Table of band gaps for crystals that contain tellurium

Listed here are 8 crystals that contain tellurium together with their band gaps, which were obtained from revPBE+D3(BJ) calculations in CP2K 2026.2. Before these calculations, the structures had been relaxed with PBE. Mean atomic masses were obtained from the formulas and are not outputs of the calculations.

```
crystal	mean atomic mass (u)	band gap (eV)
AgTe3 (Im-3m)	122.7	0.00
CdTe (wurtzite)	120.0	0.67
MgZnCd2Te4 (Cm)	103.1	1.09
SrHgTeO (Cmcm)	108.0	0.24
Na2Te (antifluorite)	57.9	2.19
SrCdTeO (Cmcm)	85.9	0.36
SrZnTeO (Cmcm)	74.1	1.43
SrMgTeO (Cmcm)	63.9	1.76
```

At the upper end of the range of band gap lies Na2Te with 2.19 eV, and at the lower end AgTe3 with 0.00 eV. There is a general tendency for the band gap to be smaller where the mean atomic mass is higher.

An exception is CdTe: its mean atomic mass (120.0 u) is higher than that of SrHgTeO (108.0 u), yet its band gap, 0.67 eV, is larger than that of SrHgTeO (0.24 eV). Going down the group of the exchanged element, the band gap drops with every step (SrZnTeO 1.43 eV, SrCdTeO 0.36 eV, SrHgTeO 0.24 eV). These calculations do not establish that all of the crystals can be made, and some of them exist only on paper.